## Table of effective hole mass and band gap for crystals that contain antimony

The effective hole mass and band gap shown here for 11 crystals that contain antimony are calculated values. SIESTA was used, with PBE as the method. The calculations were done on structures that had previously been relaxed with PBEsol. Unlike the other columns, the mean atomic mass follows directly from the formula.

```
crystal                hole mass (mₑ)  mean atomic mass (u)  band gap (eV)
InAlSb2 (F-43m)                   0.1                 96.33            0.7
GaCdSbS4 (I-4)                    0.8                 61.73            0.8
In3SbO6 (R3)                      1.9                 56.22            1.4
AlGaSbAs (Cm)                     0.1                 73.35            0.7
ZnCdSb2O7 (Imma)                  3.0                 48.48            0.6
AlCdSbS4 (I-4)                    0.7                 55.63            0.9
Ga3In3SbP5 (P31m)                 0.2                 69.19            0.9
Al6Sb5As (Pm)                     0.2                 70.47            0.8
ScPtSb (half-Heusler)             0.3                120.60            0.7
ScCdSbS4 (I-4)                    0.9                 58.20            0.9
YSb5O12 (R-3m)                    1.4                 49.43            3.1
```

The 3 crystals that contain oxygen have a mean effective hole mass of 2.1 mₑ, the others one of 0.4 mₑ. A tendency can be seen for the mean atomic mass to be lower in crystals whose effective hole mass is larger. An exception is found for ScPtSb and AlGaSbAs: the effective hole mass of ScPtSb is larger (0.3 mₑ against 0.1 mₑ), yet its mean atomic mass is higher (120.60 u against 73.35 u).